## Calculated values: shear modulus and elastic constant C12 of crystals of space group R-3m

This table covers 9 crystals of space group R-3m. For each it gives shear modulus and elastic constant C12, as calculated with PET-MAD-S 1.6 using UPET.

| crystal | shear modulus (GPa) | C12 (GPa) |
|---|---|---|
| Al2In5N7 | 110.9 | 149.5 |
| Sc2Ga2InN5 | 110.2 | 152.9 |
| TiTaSi2 | 54.5 | 79.3 |
| Sr3V2O8 | 39.1 | 54.1 |
| MgGa2As2 | 35.9 | 37.9 |
| BaSr4Al9 | 33.4 | 19.9 |
| SrCdF4 | 30.9 | 72.6 |
| NaAgF2 | 10.6 | 40.4 |
| Rb2KAu3Sb2 | 6.2 | 14.2 |

Most pairs of crystals follow one pattern. The one with the higher shear modulus also has the higher elastic constant C12. MgGa2As2 and SrCdF4 go against this. The shear modulus of MgGa2As2 is higher, 35.9 GPa against 30.9 GPa. Yet its elastic constant C12 is lower, 37.9 GPa against 72.6 GPa. At 152.9 GPa, the elastic constant C12 of Sc2Ga2InN5 is the highest here. The elastic constant C12 of Rb2KAu3Sb2, 14.2 GPa, is the lowest.